# Formation energy and density of states at the Fermi level of crystals that contain rhodium

We report the formation energy and density of states at the Fermi level of 6 crystals that contain rhodium. The values were obtained from PBE calculations in VASP.

| crystal | structure | formation energy (eV/atom) | DOS at the Fermi level (states/eV per atom) |
|---|---|---|---|
| RhRu | R-3m | 0.051 | 1.04 |
| RhSn | NiAs type | −0.445 | 0.36 |
| AlCuRh | P3m1 | −0.277 | 0.47 |
| RhBi | NiAs type | −0.146 | 0.70 |
| RhRu | P2/m | 0.000 | 1.09 |
| RhPb | NiAs type | −0.047 | 0.38 |

A higher formation energy generally goes with a higher density of states at the Fermi level, although not in every case. RhRu (R-3m) and RhRu (P2/m) run against this tendency. RhRu (R-3m) has the higher formation energy of the two (0.051 eV/atom against 0.000 eV/atom), yet its density of states at the Fermi level is lower (1.04 states/eV per atom against 1.09 states/eV per atom). The density of states at the Fermi level is highest for RhRu (P2/m) and lowest for RhSn.